## Formation energy, density and mean nearest-neighbour distance of crystals of space group I-4m2

Using UPET with PET-OMat-S, the formation energy, density and mean nearest-neighbour distance were calculated for 10 crystals of space group I-4m2, and the results are collected in the table below.

```
crystal	formation energy (eV/atom)	density (g/cm³)	mean nearest-neighbour distance (Å)
Sc2Al4GaBN8	-1.10	3.64	1.8548
Ga3AsN2	-0.20	5.70	2.0931
YScIn2N4	-0.77	6.61	2.2860
Zn2HgSe2S	-0.54	5.87	2.4783
Ga3Sb2P5	-0.04	4.20	2.4803
HfPdRuSi2	-0.70	9.43	2.4818
Ga2TlAs3	-0.16	5.97	2.5473
GeSn2	0.04	5.32	2.7370
RbGa3	-0.16	4.71	2.8525
GeSb2Te4	-0.02	6.04	3.0161
```

As a rough trend, the formation energy is higher for crystals whose mean nearest-neighbour distance is larger. HfPdRuSi2 departs from this tendency: its mean nearest-neighbour distance is larger than that of Ga3AsN2 (2.4818 Å against 2.0931 Å), yet its formation energy is lower (-0.70 eV/atom against -0.20 eV/atom). The formation energy ranges from -1.10 eV/atom for Sc2Al4GaBN8 up to 0.04 eV/atom for GeSn2. Zn2HgSe2S and Ga3Sb2P5 have nearly the same mean nearest-neighbour distance (2.4783 Å and 2.4803 Å), but their formation energy is clearly different, -0.54 eV/atom for Zn2HgSe2S and -0.04 eV/atom for Ga3Sb2P5. Taking only the 3 crystals that contain nitrogen, the mean formation energy comes out as -0.69 eV/atom, compared with -0.23 eV/atom for the remaining ones.